Calculated formation energy and mean nearest-neighbour distance of crystals that contain phosphorus

We calculated the formation energy and mean nearest-neighbour distance of 15 crystals that contain phosphorus with rev-vdW-DF2 as implemented in VASP, and the values are collected in the table. The mean atomic mass was not calculated but followed directly from the formula of each crystal.

```
crystal,structure,formation energy (eV/atom),mean nearest-neighbour distance (Å),mean atomic mass (u)
SnPTe3,C2/m,0.0140,2.5894,106
TaP,WC type,-0.9585,2.5352,106
W2P3,P-6m2,-0.3833,2.3360,92
AlGa2Sb3As4P2,Cm,-0.0927,2.5029,74
FeCoPI,Pmm2,-0.1060,2.2480,68
ScInPBr,P4mm,-0.8080,2.8013,68
CoPSe3,R-3,-0.1887,2.3592,65
TiNiP2Se6,C2,-0.3428,2.2793,64
Si3GeP4Br4,C2,-0.0812,2.2323,50
LiCu2P2,I4/mmm,-0.3245,2.3849,39
Al4In2PN5,P3m1,-0.8246,1.9895,37
InB2PN2,P3m1,-0.4737,1.7964,33
Ga3B3PN5,P-6m2,0.0943,1.7528,29
Al4B2P3N3,P3m1,-0.5025,1.9633,22
AlBPN,Cm,-0.4449,1.7351,21
```

The formation energy and the mean atomic mass did not show any consistent trend with respect to each other in this set. A mean formation energy of -0.7021 eV/atom was found for the 3 crystals that contain indium, against -0.2764 eV/atom for the others. The formation energy was highest for Ga3B3PN5 (0.0943 eV/atom) and lowest for TaP (-0.9585 eV/atom).